**Results for crystals of space group P3m1: density, minimum direct gap and volume per atom**

For 19 crystals of space group P3m1, we calculated the density, minimum direct gap and volume per atom with r2SCAN, using GPAW. The results are collected in the table. Keep in mind that the mean atomic mass is given by the formula. It is not an output of the calculations.

```
crystal      mean atomic mass (u)  density (g/cm³)  minimum direct gap (eV)  volume per atom (Å³)
KYMgH6                       17.6              2.7                      2.8                10.646
Al5BN6                       19.1              3.3                      4.7                 9.752
MgGeN2                       31.2              4.3                      0.6                11.958
ScAlP2                       33.5              2.4                      2.1                23.285
YAlP2                        44.5              2.9                      2.0                25.655
Al6As5P                      47.3              3.5                      2.5                22.538
InCuNF                       52.8              5.8                      0.3                15.116
Zn4SeS3                      54.6              4.5                      2.2                20.224
LaYO3                        55.2              6.1                      4.9                15.009
ScAlAs2                      55.4              3.6                      2.0                25.690
Si3Ge5                       55.9              4.3                      0.7                21.769
Ti3SiGe4                     57.8              3.9                      0.3                24.351
ZnBeSe2                      58.1              4.8                      2.9                19.903
ScCuTe2                      90.9              5.8                      0.9                25.954
ZnCd2TeSe2                   96.0              5.6                      1.1                28.573
MgCdTe2                      98.0              4.7                      1.9                34.391
Zr2HfPb3Se9                 112.9              6.3                      0.6                29.876
CdPbTeSe                    131.5              6.0                      1.4                36.353
HgPbTeSe                    153.6              6.9                      0.5                37.123
```

In most cases, the crystals whose density is higher are also those whose mean atomic mass is higher. LaYO3 and MgCdTe2 go against this tendency. The density is 6.1 g/cm³ for LaYO3 and 4.7 g/cm³ for MgCdTe2, so it is higher for LaYO3, but the mean atomic mass of LaYO3 is lower: 55.2 u compared with 98.0 u.

Because density equals the mean atomic mass divided by the volume per atom, MgCdTe2 can be less dense than LaYO3 despite its heavier atoms. Its volume per atom is 34.391 Å³, against 15.009 Å³ for LaYO3. A further exception appears when InCuNF is compared with Ti3SiGe4. The density of InCuNF is higher, at 5.8 g/cm³ versus 3.9 g/cm³, while the mean atomic mass of InCuNF is lower, at 52.8 u versus 57.8 u. Ti3SiGe4 is less dense than InCuNF although its atoms are heavier. The reason is that they take up more room, 24.351 Å³ per atom against 15.116 Å³, and density is the mean atomic mass divided by the volume per atom. A close density does not mean a close mean atomic mass. For LaYO3, the density is 6.1 g/cm³ and the mean atomic mass 55.2 u, for CdPbTeSe the density is 6.0 g/cm³ and the mean atomic mass 131.5 u.